For 7 crystals that contain magnesium, the table gives the minimum direct gaps as calculated with LDA+U. The calculations were run in SIESTA. Before these calculations, the structures had been relaxed with a different method, r2SCAN. Unlike the other columns, the mean atomic mass needs no calculation, since it is fixed by the formula alone.

| crystal | structure | minimum direct gap (eV) | mean atomic mass (u) |
|---|---|---|---|
| MgHf2O5 | Cmcm | 4.84 | 57.66 |
| MgZr2O5 | Cmcm | 4.31 | 35.84 |
| MgTiO3 | P4mm | 3.74 | 24.03 |
| MgTi2O5 | Cmcm | 3.39 | 25.00 |
| MgZrO3 | P4mm | 2.74 | 32.71 |
| MgSn2O5 | Cmcm | 1.88 | 42.71 |
| MgSnO3 | P4mm | 1.30 | 38.20 |

In this table, the minimum direct gap and the mean atomic mass show no clear relation to each other. The minimum direct gap increases at each step of the series MgTi2O5 3.39 eV, MgZr2O5 4.31 eV, MgHf2O5 4.84 eV. In this series, one element moves down a group while the rest stay the same.